The table lists the basal-plane Drude plasma energy, c-axis product of resistivity and mean free path and elastic constant C11 of 9 crystals of two elements, calculated with PBE in VASP.

```
crystal	basal-plane Drude plasma energy (eV)	c-axis product of resistivity and mean free path (×10⁻¹⁶ Ω m²)	C11 (GPa)
TaN (P-62m)	3.19	37.562	523.94
MoSb (WC type)	4.09	14.364	186.42
AuPd (P4/mmm)	6.43	12.729	204.54
In3Au (P4/mmm)	8.30	10.481	48.52
NbMo2 (I4/mmm)	7.45	9.252	409.49
V3S2 (R32)	2.00	8.619	173.03
MnAl (P4/mmm)	4.81	7.576	286.11
VB2 (P6/mmm)	5.70	6.338	682.47
PdPt (P4/mmm)	7.51	4.501	313.24
```

Among these crystals, the elastic constant C11 was highest for VB2, with 682.47 GPa, and lowest for In3Au, with 48.52 GPa. The values gave no indication of a clear link between the elastic constant C11 and the c-axis product of resistivity and mean free path.